The following table gives calculated values of the Poisson's ratio and lattice parameter a for 7 crystals of space group P-43m that contain germanium. All calculations were carried out with PET-MAD-S 1.6 in UPET.

| crystal | Poisson's ratio | a (Å) |
|---|---|---|
| Si4GeC3 | 0.19 | 4.6462 |
| Si7Ge | 0.24 | 5.4704 |
| Si3Ge5 | 0.25 | 5.5834 |
| SiGe7 | 0.25 | 5.6500 |
| Ti4PdPt3Ge4 | 0.31 | 5.9410 |
| Hf4PdPt3Ge4 | 0.34 | 6.1157 |
| Zr4PdPt3Ge4 | 0.34 | 6.1703 |

The Poisson's ratio and the lattice parameter a went largely together: a higher Poisson's ratio usually came with a larger lattice parameter a. The series Ti4PdPt3Ge4 5.9410 Å, Zr4PdPt3Ge4 6.1703 Å, Hf4PdPt3Ge4 6.1157 Å, in which one element moved down its group, showed no steady trend in the lattice parameter a. Of all the crystals listed, Zr4PdPt3Ge4 had the largest lattice parameter a and Si4GeC3 the smallest. The mean lattice parameter a was 6.0757 Å for the 3 crystals that contain palladium and 5.3375 Å for the others.